**Crystals of space group Pm-3m: volume per atom and density**

Calculated values of volume per atom and density for 12 crystals of space group Pm-3m follow. Method: LDA. Program: the unnamed code. Mean atomic mass is derived from composition and is not a calculated result.

```
crystal  mean atomic mass (u)  volume per atom (Å³)  density (g/cm³)
B                          11                  6.47              2.8
F                          19                  9.05              3.5
YB6                        22                  9.42              3.9
Na3HSe                     30                 17.11              2.9
S                          32                 16.13              3.3
Ge                         73                 18.54              6.5
Br                         80                 26.61              5.0
Nb                         93                 18.83              8.2
Sb                        122                 28.15              7.2
I                         127                 37.38              5.6
Hf                        178                 22.52             13.2
Au                        197                 18.98             17.2
```

The highest density belongs to Au (17.2 g/cm³), the lowest density to B (2.8 g/cm³). Density and mean atomic mass tend to rise together: a higher density mostly means a higher mean atomic mass. The tendency fails for F compared with Na3HSe: density 3.5 g/cm³ against 2.9 g/cm³, yet mean atomic mass 19 u against 30 u, so its mean atomic mass is lower despite its higher density. More room per atom makes Na3HSe the less dense crystal: 17.11 Å³, compared with 9.05 Å³ for F. This more than offsets its heavier atoms.